# Crystals with the fcc structure: calculated longitudinal speed of sound and electron–phonon coupling constant

The values in this table were calculated, not taken from elsewhere: longitudinal speed of sound and electron–phonon coupling constant for 6 crystals with the fcc structure, from r2SCAN runs in the unnamed code.

\begin{tabular}{lrr}
\hline
crystal & longitudinal speed of sound (km/s) & electron–phonon coupling λ \\
\hline
Ca & 4.40 & 0.12 \\
Ti & 6.00 & 1.12 \\
Pd & 4.52 & 0.39 \\
Ag & 3.71 & 0.14 \\
Ir & 5.57 & 0.43 \\
Rh & 6.35 & 0.41 \\
\hline
\end{tabular}

Rh had the highest longitudinal speed of sound in the table (6.35 km/s), and Ag had the lowest longitudinal speed of sound (3.71 km/s). There was a general tendency for a larger electron–phonon coupling constant to go with a higher longitudinal speed of sound. This did not hold for Ti compared with Rh. With a larger electron–phonon coupling constant of 1.12 against 0.41, Ti still had a lower longitudinal speed of sound, 6.00 km/s against 6.35 km/s.